# Crystals that contain aluminium, calculated density and band gap

The table lists density and band gap for 8 crystals that contain aluminium, calculated with r2SCAN+SOC in the unnamed code. The mean atomic mass is derived from the formula alone.

| crystal | mean atomic mass (u) | density (g/cm³) | band gap (eV) |
|---|---|---|---|
| AlAu (P4/nmm) | 111.98 | 11.2 | 0.00 |
| GaAlAs2 (P3m1) | 61.64 | 4.5 | 1.19 |
| GaAlSb2 (P3m1) | 85.06 | 4.8 | 0.38 |
| AlInPt6 (P4/mmm) | 164.04 | 17.7 | 0.00 |
| Al2SbAs (P4/mmm) | 62.66 | 5.0 | 0.00 |
| AlInAu6 (P4/mmm) | 165.45 | 15.7 | 0.00 |
| LaAlO3 (R-3c) | 42.78 | 6.5 | 4.39 |
| GaAlP2 (P3m1) | 39.66 | 3.2 | 1.86 |

The density is highest for AlInPt6, at 17.7 g/cm³, and lowest for GaAlP2, at 3.2 g/cm³. As density rises, mean atomic mass mostly rises too.

LaAlO3 and GaAlSb2 break the pattern. The density of LaAlO3 is higher (6.5 g/cm³ against 4.8 g/cm³), but its mean atomic mass is lower (42.78 u against 85.06 u). More room per atom makes GaAlSb2 the less dense crystal: 29.1 Å³, against 10.9 Å³ for LaAlO3. That more than offsets its heavier atoms. In the series GaAlP2 3.2 g/cm³, GaAlAs2 4.5 g/cm³, GaAlSb2 4.8 g/cm³, one element moves down its group and the density rises at each step.